For 16 point defects in crystals that contain nickel, the change in volume per atom and distance to the site's neighbours were calculated with PET-OMat-S using UPET, and the results are collected in the following table.

| crystal | crystal structure | defect | change in volume (%) | mean distance to neighbours (Å) |
|---|---|---|---|---|
| NiCu3Ag2Sn2 | Amm2 | 25% Bi | 2.97 | 2.95 |
| TaAl2Ni | I-4m2 | Co-doped, cell of 36 atoms | -0.17 | 2.75 |
| FeNi3Pt2 | P4/mmm | 25% Ag | 0.91 | 2.69 |
| CoNiPd2 | P4/mmm | 25% Cu | 0.25 | 2.68 |
| Ti3Co2NiSi3 | Amm2 | 16.7% In | 4.81 | 2.65 |
| FeNi4Pd2Pt | P4mm | Ir-doped, cell of 32 atoms | -0.25 | 2.64 |
| Ni5Pt2 | R-3m | 20% Fe | 1.19 | 2.62 |
| Al4NiIr2Ru | R-3m | 6.25% Fe | 0.03 | 2.60 |
| NiSi | P2_13 | 6.25% Al | 2.35 | 2.54 |
| AlNiCuRu | F-43m | Fe-doped, cell of 32 atoms | 0.19 | 2.54 |
| Mn2CoNi9 | P4/mmm | Mo-doped, cell of 48 atoms | 0.47 | 2.52 |
| Fe2Ni | I4/mmm | 10% Cr, −2% biaxial strain in the (001) plane | 0.12 | 2.52 |
| CoNi3Si8 | C2/m | Zn-doped, cell of 36 atoms | 2.31 | 2.47 |
| Ni3Si | Cu3Au type | 8.33% Co | -0.13 | 2.47 |
| Sr2Ni2SiGe | Pmm2 | Al-doped, cell of 24 atoms | 0.48 | 2.44 |
| MgNi3C | Pm-3m | N-doped, cell of 35 atoms | 0.04 | 1.90 |

With 2.95 Å, NiCu3Ag2Sn2 with 25% Bi shows the largest distance to the site's neighbours of the set, whereas N-doped MgNi3C, at 1.90 Å, shows the smallest distance to the site's neighbours. No clear relation between change in volume per atom and distance to the site's neighbours appears in this table.